Calculations with vdW-DF-C09 in SIESTA 5.4.2 supplied the maximum atomic spin moments shown here for 8 crystals of four elements. Values of mean atomic mass follow from the formula alone.

| crystal | mean atomic mass (u) | max. spin moment of an atom (μB) |
|---|---|---|
| Mn3CuAu2Sn2 (Amm2) | 107.5 | 3.149 |
| Cs2MnTlCl6 (Fm-3m) | 73.8 | 3.833 |
| Ba2RuPbO6 (P4/mmm) | 67.9 | 1.678 |
| NiGeP2Se6 (C2) | 66.7 | 1.112 |
| FePbCO2 (P4/mmm) | 61.4 | 1.903 |
| V2ReWS8 (P-6m2) | 60.7 | 0.271 |
| BaCu3Ru4O12 (Im-3) | 46.2 | 0.002 |
| NbV2RuO8 (C2/m) | 35.3 | 0.358 |

In general, a larger maximum atomic spin moment goes with a higher mean atomic mass in this table. Cs2MnTlCl6 and Mn3CuAu2Sn2 run against this tendency: Cs2MnTlCl6 has the larger maximum atomic spin moment of the two (3.833 μB against 3.149 μB), yet its mean atomic mass is lower (73.8 u against 107.5 u). Among all entries, Cs2MnTlCl6 shows the largest maximum atomic spin moment (3.833 μB) and BaCu3Ru4O12 the smallest (0.002 μB). The 3 crystals that contain ruthenium have a mean maximum atomic spin moment of 0.679 μB, the others one of 2.054 μB.